Using VASP at the HSEsol level, we obtain the electron affinity and minimum direct gap of 11 single layers, listed in the table. A relaxation with PBEsol precedes these calculations and fixes the structures.

```
crystal     electron affinity (eV)  minimum direct gap (eV)
Hf4TiSnS12                     5.6                      1.3
SnSe2                          5.1                      1.8
ZrSe2                          5.0                      1.8
WMoSe4                         3.6                      2.1
CdBi2S4                        5.0                      2.1
Hf4PtSnS12                     4.8                      2.2
AuBr                           3.1                      3.0
ZnHgBr4                        4.5                      3.2
Y2MgH8                         3.7                      3.9
CaZnBr4                        3.5                      4.7
BN                             0.9                      6.1
```

The table shows a tendency for the minimum direct gap to decrease as the electron affinity increases. ZnHgBr4 departs from this tendency. Its electron affinity is larger than that of WMoSe4 (4.5 eV against 3.6 eV), but its minimum direct gap is larger (3.2 eV against 2.1 eV).